Lattice parameter c, elastic constant C33 and elastic constant C11: crystals of space group I-4 that contain carbon

This table holds calculated lattice parameter c, elastic constant C33 and elastic constant C11 for 7 crystals of space group I-4 that contain carbon. The method is SevenNet-l3i5, and the program is SevenNet 0.13.0.

| crystal | c (Å) | C33 (GPa) | C11 (GPa) |
|---|---|---|---|
| Si4GeC5 | 4.4318 | 296 | 333 |
| Si4SnC5 | 4.5227 | 287 | 322 |
| Si4PbC5 | 4.5637 | 272 | 301 |
| HfSi4C5 | 4.4893 | 261 | 293 |
| ZrSi4C5 | 4.4990 | 261 | 285 |
| GeCO4 | 6.7332 | 96 | 113 |
| Sn9C | 6.3073 | 55 | 55 |

The lattice parameter c ranges from 4.4318 Å for Si4GeC5 up to 6.7332 Å for GeCO4. Crystals with a higher elastic constant C11 mostly have a smaller lattice parameter c. Compare Si4SnC5 and HfSi4C5. The elastic constant C11 of Si4SnC5 is higher, 322 GPa against 293 GPa, but its lattice parameter c is larger: 4.5227 Å against 4.4893 Å. Si4PbC5 against ZrSi4C5 is another exception. Si4PbC5 has the higher elastic constant C11, 301 GPa against 285 GPa, yet its lattice parameter c is larger: 4.5637 Å against 4.4990 Å. The lattice parameter c rises steadily down the group: Si4GeC5 4.4318 Å, Si4SnC5 4.5227 Å, Si4PbC5 4.5637 Å.